The table we put together listed the mean nearest-neighbour distance, energy above the bulk and minimum direct gap of 12 single layers that contain sulfur, all calculated with r2SCAN+D3(BJ) in the unnamed plane-wave code.

| crystal | mean nearest-neighbour distance (Å) | energy above the bulk (J/m²) | minimum direct gap (eV) |
|---|---|---|---|
| SbS2 | 2.2945 | 0.51 | 1.85 |
| WMoTe2S2 | 2.5068 | 0.40 | 1.25 |
| MoTeS | 2.5202 | 0.55 | 1.51 |
| ZrSeS | 2.6067 | 0.33 | 1.01 |
| WS2 | 2.4060 | 0.45 | 1.97 |
| Hg3AsSe3SI | 2.5051 | 0.36 | 2.16 |
| MoS2 | 2.4022 | 0.44 | 1.81 |
| Pt2Sn3S10 | 2.4659 | 0.31 | 2.05 |
| ZrHfTeS3 | 2.6008 | 0.30 | 0.32 |
| ZrS3 | 2.3365 | 0.37 | 1.54 |
| W2TeS3 | 2.4538 | 0.47 | 1.73 |
| HfSn3S8 | 2.5647 | 0.29 | 1.35 |

There was a rough trend the other way round: a larger minimum direct gap tended to come with a smaller mean nearest-neighbour distance. Take Hg3AsSe3SI and ZrS3. Hg3AsSe3SI had a larger minimum direct gap (2.16 eV vs. 1.54 eV) but a larger mean nearest-neighbour distance (2.5051 Å vs. 2.3365 Å), which went against the trend. For minimum direct gap, the range ran from 0.32 eV for ZrHfTeS3 up to 2.16 eV for Hg3AsSe3SI. The 3 crystals that contain zirconium had a mean minimum direct gap of 0.96 eV, compared with 1.74 eV for the others.